### Results for crystals of space group P3m1: density of states near the Fermi level and volume per atom

For 13 crystals of space group P3m1, the table gives the density of states near the Fermi level and volume per atom as we calculate them with optB88-vdW, using CP2K.

```
crystal	DOS within 0.2 eV of the Fermi level (states/eV per atom)	volume per atom (Å³)
HfTiNbN3	0.410	10.7
HfW2CN2	0.439	10.8
WSiC2	0.273	11.8
ZrHfCN	0.310	12.3
AlWC2	0.450	12.7
ZrTaN2	0.734	14.3
Ti3Se5S	0.256	22.0
TaReTe2S2	0.875	22.9
ZrMoTeSe3	0.411	24.8
Hf2TeSeS2	0.180	25.0
SnTeSe	0.597	29.5
ScInGe2Te5	0.408	30.8
CdHgAsCl	0.170	31.5
```

No clear tendency connects volume per atom and density of states near the Fermi level in the table. The volume per atom ranges from 10.7 Å³ for HfTiNbN3 to 31.5 Å³ for CdHgAsCl. The mean volume per atom comes to 11.9 Å³ for the 4 crystals that contain carbon and to 23.5 Å³ for the others. Calculations like these cannot tell whether every listed crystal can be made, and some exist only on paper.